# Calculated formation energy, density and mean nearest-neighbour distance of crystals of space group I-42m

With PBEsol in VASP 6.6.1, the formation energy, density and mean nearest-neighbour distance were calculated for 11 crystals of space group I-42m. The table collects the results. No calculation is needed for the mean atomic mass, which follows from the formula alone.

```
crystal	formation energy (eV/atom)	mean atomic mass (u)	density (g/cm³)	mean nearest-neighbour distance (Å)
LiHf2BiO6	-2.7079	67	8.7	2.139
GaAgHg2S4	-0.3450	88	6.3	2.383
ZnGa2GeN4	-0.4795	42	6.1	1.907
CdCu2SnTe4	-0.1694	109	6.1	2.619
Zr4H3F	-0.8582	48	6.0	2.031
ZrHf2TiS8	-1.3149	63	5.3	2.421
CdAg2SnS4	-0.3459	72	5.0	2.461
LaTi2O6	-3.0064	37	4.8	1.995
Mg2AlAgTe4	-0.5526	87	4.6	2.685
Cs6ZnFeCl10	-1.7129	71	3.5	2.784
Al4As3P	-0.4674	45	3.4	2.410
```

Of all entries, Cs6ZnFeCl10 has the largest mean nearest-neighbour distance (2.784 Å) and ZnGa2GeN4 the smallest (1.907 Å). On the whole, mean atomic mass follows mean nearest-neighbour distance: where the mean nearest-neighbour distance is larger, the mean atomic mass tends to be higher. For Cs6ZnFeCl10 and GaAgHg2S4 the tendency is reversed: mean nearest-neighbour distance 2.784 Å against 2.383 Å, mean atomic mass 71 u against 88 u, so Cs6ZnFeCl10 has the larger mean nearest-neighbour distance but the lower mean atomic mass. With a mean nearest-neighbour distance of 2.410 Å against 2.139 Å for LiHf2BiO6, Al4As3P has the larger mean nearest-neighbour distance of the two. Here too the tendency fails, since the mean atomic mass of Al4As3P (45 u) is lower than that of LiHf2BiO6 (67 u). Similar mean nearest-neighbour distance (2.383 Å for GaAgHg2S4, 2.410 Å for Al4As3P) goes here with a clearly different mean atomic mass (88 u and 45 u).